For 13 crystals of space group I4/mmm, the maximum atomic spin moment and volume per atom were calculated with PBE+U, using VASP 6.6.1, and are collected in the table below. Note on the mass column: these values follow from the formulas and are not calculated results.

```
crystal,mean atomic mass (u),max. spin moment of an atom (μB),volume per atom (Å³)
Sr5Fe2IrO10,50,4.1,14.7
La4Mn2NiO10,52,4.0,13.0
Na2SrV2O7,29,0.0,12.1
BaLu2MnF10,52,4.7,13.2
Cs2KCoF6,48,3.3,19.2
GdAl8Au4Si,85,6.9,18.7
BaV2Ag2O7,47,0.0,13.1
EuAl8Fe4,45,6.7,15.0
SrCa2Mn2O6,34,3.6,13.2
NaCr2IO6,35,3.8,12.6
Ba2GdRu4Ge16,87,6.9,21.0
La4Co2NiO10,52,1.6,12.2
EuAlIn6Pt2,126,6.7,23.6
```

The volume per atom mostly follows the maximum atomic spin moment: crystals with a larger maximum atomic spin moment generally show a larger volume per atom. The trend does not hold for BaLu2MnF10 and Cs2KCoF6. Although BaLu2MnF10 has the larger maximum atomic spin moment, 4.7 μB compared with 3.3 μB, its volume per atom of 13.2 Å³ is smaller than that of Cs2KCoF6, 19.2 Å³. Averaged over the 3 crystals that contain aluminium, the maximum atomic spin moment comes to 6.8 μB, compared with 3.2 μB for the rest.